Here we collect density, elastic constant C12, minimum optical phonon frequency and elastic constant C44 of 10 crystals that contain scandium, each value calculated with MACE-MPA-0 using MACE.

<table>
<tr><th>crystal</th><th>structure</th><th>density (g/cm³)</th><th>C12 (GPa)</th><th>min. optical phonon at Γ (cm⁻¹)</th><th>C44 (GPa)</th></tr>
<tr><td>Sc3Zn2InO8</td><td>R-3m</td><td>4.827</td><td>109.5</td><td>90.4</td><td>55.1</td></tr>
<tr><td>ScAl3Cd2O8</td><td>R-3m</td><td>4.989</td><td>101.4</td><td>121.2</td><td>54.6</td></tr>
<tr><td>Lu2ScGaS6</td><td>P-6m2</td><td>4.783</td><td>71.3</td><td>−94.5</td><td>32.0</td></tr>
<tr><td>Sc2Ga5InN8</td><td>P-42m</td><td>5.361</td><td>101.9</td><td>97.6</td><td>76.9</td></tr>
<tr><td>ScTaZnRe</td><td>F-43m</td><td>12.113</td><td>139.8</td><td>124.7</td><td>82.3</td></tr>
<tr><td>Sc3AlO6</td><td>R3</td><td>3.871</td><td>142.5</td><td>202.7</td><td>90.8</td></tr>
<tr><td>Sc2BiIO4</td><td>P4/mmm</td><td>5.285</td><td>75.2</td><td>−25.8</td><td>9.9</td></tr>
<tr><td>GdScIn</td><td>P6_3/mmc</td><td>6.633</td><td>55.6</td><td>47.7</td><td>25.9</td></tr>
<tr><td>ScAgO3</td><td>cubic perovskite</td><td>5.186</td><td>87.1</td><td>−317.6</td><td>12.6</td></tr>
<tr><td>YScTi2O6</td><td>P3m1</td><td>4.882</td><td>185.5</td><td>98.0</td><td>86.9</td></tr>
</table>

We see a general tendency for a higher elastic constant C12 to go with a higher elastic constant C44. Not every pair follows the pattern. For Sc2BiIO4 and GdScIn, the elastic constants C12 are 75.2 GPa and 55.6 GPa, so Sc2BiIO4 has the higher elastic constant C12, yet the elastic constants C44 are 9.9 GPa and 25.9 GPa, and the elastic constant C44 of Sc2BiIO4 is the lower one. YScTi2O6 has the highest elastic constant C12 in the table, at 185.5 GPa, and GdScIn the lowest, at 55.6 GPa.

Any negative frequency in this table marks an imaginary mode, and an imaginary mode tells us the structure is not stable in this form. The calculations say nothing about whether all these crystals can be made. Some exist only on paper.